Calculations with VASP 6.6.1 at the PBE0 level have now been completed for 9 crystals of space group R32 that contain oxygen, and the table gives their band gaps. These results rest on structures relaxed earlier with PBEsol. Only the mean atomic mass does not come from the calculations, since it follows directly from the formula.

| crystal | mean atomic mass (u) | band gap (eV) |
|---|---|---|
| SrAl2PbO6 | 44 | 1.6 |
| SrHfAl2O6 | 42 | 6.1 |
| ScInO3 | 42 | 5.3 |
| YScO3 | 36 | 7.0 |
| SrAl2SnO6 | 36 | 2.8 |
| SrZrAl2O6 | 33 | 5.9 |
| Na2NbAsO6 | 31 | 3.9 |
| Na2NbPO6 | 27 | 4.3 |
| Na2NbNO6 | 25 | 4.2 |

For band gap, the range runs from 1.6 eV for SrAl2PbO6 up to 7.0 eV for YScO3. No clear connection between mean atomic mass and band gap appears in these results. With one element moving down its group, the band gap changes without a single direction: Na2NbNO6 4.2 eV, Na2NbPO6 4.3 eV, Na2NbAsO6 3.9 eV.

From calculations of this kind alone, it cannot be said whether every one of these crystals can be made. Some exist only on paper.